## Calculated maximum atomic spin moment and maximum gap near the Fermi level of point defects in crystals that contain aluminium

The following table gives calculated values for 15 point defects in crystals that contain aluminium: the maximum atomic spin moment and maximum gap near the Fermi level, obtained with HSE06 in VASP. Before these calculations, the structures had been relaxed with PBE.

```
crystal       crystal structure                                                defect  max. spin moment of an atom (μB)  max. gap near the Fermi level (eV)
Mg3Al2N4                   C2/c                                              8.33% Na                              0.10                               3.501
MgAlGaO4                   Imma                            Bi-doped, cell of 28 atoms                              0.34                               2.392
Al2GaInN4                    Cm                                                25% Mg                              0.33                               2.085
AlGaB4N6                   P3m1                                              6.25% Si                              0.08                               1.929
Al5GaP6                      Cm            Al vacancy (site 1 of 5), cell of 35 atoms                              0.29                               1.614
AlGaCu2O4                 P-3m1                            Zn-doped, cell of 32 atoms                              0.19                               1.532
Al2SeS                        –                     Sb-doped, sheet, cell of 36 atoms                              0.28                               1.171
AlB2P3                   Cmc2_1                           B vacancy, cell of 71 atoms                              0.21                               0.907
AlIn2As2P                    Cm                                                25% Fe                              3.75                               0.874
Al6GaAs7                    R3m                            Pb-doped, cell of 42 atoms                              0.10                               0.833
Al6SbAs5                   P3m1            Al vacancy (site 4 of 6), cell of 35 atoms                              0.08                               0.807
Al2SbAs                    P3m1  Al vacancy (next to 3 As and 1 Sb), cell of 35 atoms                              0.07                               0.801
Al4Ga2Te3Se3                  –                                         25% Pb, sheet                              0.20                               0.711
Al3As2P                      Cm                      P interstitial, cell of 37 atoms                              0.15                               0.635
AlGaSbAs                   Pmm2                                              12.5% Fe                              3.25                               0.366
```

Sorting the crystals by maximum gap near the Fermi level leaves the maximum atomic spin moment without any clear order, so the two appear unrelated in this set. The maximum atomic spin moment ranges from 0.07 μB for the Al vacancy in Al2SbAs to 3.75 μB for AlIn2As2P with 25% Fe.